Crystals with the rock-salt structure that contain nitrogen: volume per atom and Young's modulus

Listed are 6 crystals with the rock-salt structure that contain nitrogen with their volume per atom and Young's modulus, as calculated with SevenNet-0 in SevenNet.

| crystal | volume per atom (Å³) | Young's modulus (GPa) |
|---|---|---|
| InN | 13.07 | 180 |
| ZrN | 12.29 | 271 |
| HfN | 11.68 | 252 |
| GaN | 9.78 | 260 |
| TiN | 9.62 | 373 |
| AlN | 8.39 | 380 |

Where the Young's modulus is higher, the volume per atom is mostly smaller. One exception is ZrN compared with HfN: its Young's modulus is higher (271 GPa against 252 GPa), but its volume per atom is larger (12.29 Å³ against 11.68 Å³).